**Point defects in crystals that contain molybdenum compared by distance to the site's neighbours and change in volume per atom**

The table lists distance to the site's neighbours and change in volume per atom for 10 point defects in crystals that contain molybdenum, all calculated with rev-vdW-DF2 in VASP.

\begin{tabular}{lrrrr}
\hline
crystal & crystal structure & defect & mean distance to neighbours (Å) & change in volume (\%) \\
\hline
CrMoSe2S2 & P3m1 & 12.5\% P & 2.413 & -2.5 \\
WMoSeS3 & P3m1 & Ta-doped, cell of 24 atoms & 2.451 & 0.4 \\
Mo2SeS3 & P3m1 & Cl-doped, cell of 24 atoms & 2.499 & -1.2 \\
TaMoS4 & P-6m2 & As-doped, cell of 24 atoms & 2.558 & 0.0 \\
WMoTe3S & P3m1 & Cl-doped, +2.4\% biaxial strain in the (0001) plane, cell of 24 atoms & 2.583 & 0.4 \\
WMoTe4 & P-6m2 & 25\% Br & 2.746 & -2.7 \\
WMo3Te8 & P-6m2 & Al-doped, cell of 36 atoms & 2.806 & 0.9 \\
MoSeS & P-3m1 & 25\% Sb & 2.874 & 1.9 \\
Mo4Te5Se3 & P3m1 & In-doped, cell of 36 atoms & 2.880 & 2.1 \\
NbMo3Se4S4 & Pm & 25\% Sb & 2.916 & 3.3 \\
\hline
\end{tabular}

The change in volume per atom and the distance to the site's neighbours tend to rise together: a crystal whose change in volume per atom is larger usually has a larger distance to the site's neighbours. Against the trend, the distance to the site's neighbours of Ta-doped WMoSeS3 (2.451 Å) is smaller than that of WMoTe4 with 25% Br (2.746 Å), even though the change in volume per atom of Ta-doped WMoSeS3 is larger, 0.4 % against −2.7 %. The change in volume per atom is largest for NbMo3Se4S4 with 25% Sb (3.3 %) and smallest for WMoTe4 with 25% Br (−2.7 %).